# Calculated values: maximum shift of a host atom and gap between filled and empty levels of tellurium vacancies

This table covers 10 tellurium vacancies. For each it gives maximum shift of a host atom and gap between filled and empty levels, as calculated with rev-vdW-DF2 using VASP 6.6.1.

```
crystal      crystal structure                                                                  defect  max. shift of a host atom (Å)  gap between filled and empty levels (eV)
MoTeSe                      Cm                              Te vacancy (site 4 of 4), cell of 23 atoms                          0.076                                      0.00
Ge2Sb2Te5                P-3m1                             Te vacancy (next to 6 Ge), cell of 35 atoms                          0.168                                      0.00
GeBi2Sb2Te7              P-3m1                             Te vacancy (next to 6 Bi), cell of 35 atoms                          0.160                                      0.04
WMo3Te6Se2                P3m1                              Te vacancy (site 3 of 6), cell of 35 atoms                          0.188                                      0.04
W2Mo2Te5Se3               P3m1                              Te vacancy (site 1 of 5), cell of 35 atoms                          0.057                                      0.06
WMo3Te4Se4                  Pm                              Te vacancy (site 2 of 4), cell of 23 atoms                          0.098                                      0.07
GeSb4Te7                 P-3m1                              Te vacancy (site 2 of 4), cell of 35 atoms                          0.198                                      0.14
WMoTe4                   P-6m2                              Te vacancy (next to 3 W), cell of 23 atoms                          0.244                                      0.25
WTe2                  P6_3/mmc  Te vacancy, −1.5% biaxial strain in the (0001) plane, cell of 23 atoms                          0.245                                      0.25
GeBiSb3Te7                P3m1                              Te vacancy (site 4 of 7), cell of 35 atoms                          0.411                                      0.29
```

Where the gap between filled and empty levels is larger, the maximum shift of a host atom is mostly larger as well. The Te vacancy in W2Mo2Te5Se3 and the Te vacancy in Ge2Sb2Te5 go against this. The gap between filled and empty levels of the Te vacancy in W2Mo2Te5Se3 is larger, 0.06 eV against 0.00 eV. Yet its maximum shift of a host atom is smaller, 0.057 Å against 0.168 Å. The Te vacancy in WMo3Te4Se4 against the Te vacancy in WMo3Te6Se2 is a further exception. For the Te vacancy in WMo3Te4Se4 the gap between filled and empty levels is 0.07 eV, for the Te vacancy in WMo3Te6Se2 it is 0.04 eV, so the Te vacancy in WMo3Te4Se4 has the larger gap between filled and empty levels. The maximum shift of a host atom of the Te vacancy in WMo3Te4Se4 is 0.098 Å, which is smaller than 0.188 Å. The 4 crystals that contain selenium have a mean gap between filled and empty levels of 0.04 eV. The rest average 0.16 eV.